We calculated the minimum direct gap and electron affinity of 7 films that contain oxygen with HSE06 in the unnamed plane-wave code. The table collects the results. Before the calculations, each structure was relaxed with LDA.

| crystal | crystal structure | film | minimum direct gap (eV) | electron affinity (eV) |
|---|---|---|---|---|
| LaYO3(001) | C2/m | 5.7 Å | 4.7 | 1.216 |
| ScInO3(0001) | R-3 | 4.7 Å | 3.6 | 2.484 |
| LuTaO4(010) | Pc | 5.0 Å | 5.7 | 2.853 |
| TiO2(100) | C2/m | 11.5 Å | 4.7 | 4.069 |
| La2YScO6(010) | Cm | 5.6 Å | 3.5 | 1.047 |
| CaMoO4(001) | I4_1/a | 11.1 Å | 4.8 | 3.630 |
| Sr2HfSnO6(100) | I4/m | 11.3 Å | 4.5 | 2.617 |

LuTaO4(010) has the largest minimum direct gap in the table (5.7 eV), and La2YScO6(010) has the smallest minimum direct gap (3.5 eV). A larger electron affinity mostly goes with a larger minimum direct gap. TiO2(100) runs against this tendency: its electron affinity is larger than that of LuTaO4(010) (4.069 eV vs. 2.853 eV), but its minimum direct gap is smaller (4.7 eV vs. 5.7 eV).